A table of point defects in crystals that contain iodine and their maximum gap near the Fermi level, defect formation energy and outward shift of the neighbours

This table collects 11 point defects in crystals that contain iodine together with their maximum gap near the Fermi level, defect formation energy and outward shift of the neighbours. The values come from calculations with PBE+D3(BJ), run in VASP.

| crystal | crystal structure | defect | max. gap near the Fermi level (eV) | defect formation energy (eV) | mean outward shift of neighbours (Å) |
|---|---|---|---|---|---|
| Cd2I3Cl | R-3m | Cl-on-I antisite, cell of 24 atoms | 1.99 | -0.438 | -0.04 |
| MgI2 | CdI2 type | Mg-on-I antisite, cell of 27 atoms | 2.24 | 8.492 | -0.64 |
| BiTeI | P3m1 | I-on-Te antisite, cell of 27 atoms | 1.19 | 0.249 | 0.12 |
| MgHgI4 | P2_1/m | I-on-Hg antisite, cell of 24 atoms | 1.26 | 1.315 | 0.16 |
| BiSeI | Pnma | I-on-Se antisite, cell of 24 atoms | 1.39 | 0.654 | 0.22 |
| CdHgI4 | P-4m2 | Hg-on-Cd antisite, cell of 24 atoms | 1.34 | 0.835 | 0.02 |
| SrI2 | fluorite | Sr vacancy, cell of 23 atoms | 3.03 | 6.622 | 0.06 |
| Ag4I3Cl | P3m1 | Ag vacancy (site 1 of 4), cell of 31 atoms | 1.14 | 0.680 | -0.12 |
| LiAuI4 | P2_1/c | Li-on-Au antisite, cell of 24 atoms | 1.69 | -1.451 | 0.01 |
| InAgI4 | P2/m | I vacancy (next to 1 Ag and 2 In), cell of 23 atoms | 1.24 | 2.139 | 0.27 |
| ZrIN | R-3m | N vacancy, cell of 23 atoms | 0.72 | 3.111 | 0.05 |

The largest outward shift of the neighbours belongs to the I vacancy in InAgI4 (0.27 Å), and the smallest to the Mg-on-I antisite in MgI2 (-0.64 Å). In this table, the maximum gap near the Fermi level and the outward shift of the neighbours are not related in any clear way. A quick note on the defects: they are neutral, and the energies refer to atoms exchanged with the pure elements.